The density of states near the Fermi level and maximum atomic spin moment of 9 films that contain cobalt were calculated with WC in GPAW, and the results are collected in the following table. We start from structures that had already been relaxed with PBEsol.

\begin{tabular}{lrrrr}
\hline
crystal & crystal structure & film & DOS within 0.2 eV of the Fermi level (states/eV per atom) & max. spin moment of an atom (μB) \\
\hline
MnCo3(110) & P4/mmm & 5.9 Å & 1.2 & 3.381 \\
Co2B(101) & – & 8 Å, B at the surface & 1.2 & 1.219 \\
Co10B3C2(101) & – & 8 Å, C at the surface & 1.2 & 1.146 \\
FeCo(100) & Cmmm & 5.6 Å & 1.2 & 2.788 \\
Co3CuPd(001) & – & 8 Å, Cu at the surface & 1.1 & 1.837 \\
AlCoCu(110) & half-Heusler & 3.9 Å & 1.0 & 0.839 \\
AlInCo4Cu2(001) & – & 8 Å, In at the surface & 1.0 & 1.447 \\
MnFeCo2(110) & – & 8 Å, Mn at the surface & 0.8 & 3.171 \\
TiCoO3(0001) & R-3 & 13.8 Å & 0.6 & 2.501 \\
\hline
\end{tabular}

The maximum atomic spin moment is largest for MnCo3(110), at 3.381 μB, and smallest for AlCoCu(110), at 0.839 μB. Sorting the crystals by density of states near the Fermi level leaves the maximum atomic spin moment scattered, so within this table the two are not clearly related. Taking the 3 crystals that contain copper as one group, we find a mean maximum atomic spin moment of 1.374 μB, and for all other crystals 2.368 μB.